Volume per atom, maximum zone-centre phonon frequency without LO shift and density for a set of crystals that contain hydrogen

Here are the volume per atom, maximum zone-centre phonon frequency without LO shift and density for 17 crystals that contain hydrogen. All values were calculated with PET-MAD-S 1.6+D3(BJ), using UPET.

| crystal | structure | volume per atom (Å³) | max. phonon at Γ, no LO shift (cm⁻¹) | density (g/cm³) |
|---|---|---|---|---|
| AlH3 | R-3c | 8.2 | 2089.98 | 1.518 |
| NaLi3H8N4 | C2 | 8.6 | 3498.10 | 1.304 |
| LiAsH6 | R-3 | 8.8 | 1894.52 | 2.077 |
| H15C14SO | P-1 | 9.4 | 3171.71 | 1.311 |
| HgH4C3NF2 | P-1 | 9.9 | 3196.22 | 4.461 |
| H10C14SNO | P2_1/c | 9.9 | 3214.10 | 1.488 |
| LiAgH2 | Pmn2_1 | 10.4 | 1165.42 | 4.682 |
| InH4NF4 | I4/mcm | 10.4 | 3438.32 | 3.337 |
| H2C11OF4 | P-1 | 10.7 | 3198.50 | 1.959 |
| SnAs2H22C16Br6F2 | P-1 | 13.7 | 3197.54 | 2.475 |
| H6Se4C13 | P-1 | 13.9 | 3222.97 | 2.475 |
| SrPbH4 | P4/nmm | 14.5 | 1212.25 | 5.691 |
| Rb4TiPtH12 | P-3m1 | 15.3 | 2163.59 | 3.609 |
| Ba2SnPbH8 | P4mm | 15.3 | 1295.60 | 5.493 |
| Cs2GeH6 | Fm-3m | 17.5 | 1803.22 | 3.629 |
| HgH4C3I2N | P-1 | 17.7 | 3146.22 | 4.328 |
| CaAg2H2Cl2 | P4/mmm | 21.0 | 1730.17 | 3.719 |

On the whole, the maximum zone-centre phonon frequency without LO shift tends to be lower where the density is higher. Compare InH4NF4 and H15C14SO: the density is higher for InH4NF4 (3.337 g/cm³, against 1.311 g/cm³), but the maximum zone-centre phonon frequency without LO shift is higher (3438.32 cm⁻¹, against 3171.71 cm⁻¹).